This table shows the change in volume per atom and substitution energy of 9 carbon-doped crystals. None of the values is measured: all were calculated in GPAW with PBEsol.

| crystal | crystal structure | defect | change in volume (%) | substitution energy (eV) |
|---|---|---|---|---|
| AlN | rock salt | C-doped, cell of 32 atoms | 1.1 | 4.550 |
| MoN | P6_3mc | C-doped, cell of 32 atoms | 0.2 | 1.113 |
| LiRhB2 | P-6m2 | C-doped, cell of 24 atoms | −0.4 | 0.813 |
| Mn2B | I4/mcm | C-doped, cell of 24 atoms | −0.4 | 1.643 |
| GeTe | Cm | C-doped, −1.5% biaxial strain in the (11-20) plane, cell of 32 atoms | −1.0 | 4.085 |
| Ge2TeS | Cm | C-doped, cell of 32 atoms | −1.5 | 3.844 |
| GeSnTe2 | R3m | C-doped, cell of 32 atoms | −1.6 | 4.413 |
| Si3Ge4Sn | Pmm2 | C-doped, cell of 32 atoms | −3.8 | 1.448 |
| Si5Ge2 | Imm2 | C-doped, cell of 28 atoms | −5.0 | 1.238 |

The substitution energy and the change in volume per atom seem to vary independently of each other in this table. If we take the 3 crystals that contain tellurium, their mean substitution energy is 4.114 eV. For the remaining crystals it is 1.801 eV. Among the crystals in the table, C-doped AlN has the highest substitution energy (4.550 eV), and C-doped LiRhB2 has the lowest substitution energy (0.813 eV). These energies describe neutral defects, where any added or removed atoms are exchanged with the pure elements.